## Results for crystals of space group P312 that contain oxygen: lattice parameter a and formation energy

For 12 crystals of space group P312 that contain oxygen, lattice parameter a and formation energy were calculated with PBEsol in VASP and are tabulated below.

```
crystal    a (Å)  formation energy (eV/atom)
Sn3O        6.14                      −0.437
InAg5AsO6   5.57                      −0.706
InAg5SbO6   5.68                      −0.783
Hf6CO       5.53                      −0.989
PbSbAsO6    5.14                      −1.438
Hf3O        5.52                      −1.454
SrBiAsO6    5.26                      −1.654
MoSnPbO6    5.36                      −1.719
SrBiSbO6    5.45                      −1.735
SnSiO4      5.32                      −2.090
SrMoSnO6    5.34                      −2.202
CaCrMoO6    5.04                      −2.297
```

A larger lattice parameter a mostly goes with a higher formation energy. Compared with PbSbAsO6, SrBiSbO6 has a larger lattice parameter a (5.45 Å, 5.14 Å) and still a lower formation energy (−1.735 eV/atom, −1.438 eV/atom). Of all entries, Sn3O has the highest formation energy, at −0.437 eV/atom, and CaCrMoO6 the lowest, at −2.297 eV/atom. Averaged over the 3 crystals that contain molybdenum, the formation energy is −2.073 eV/atom. For the rest it is −1.254 eV/atom.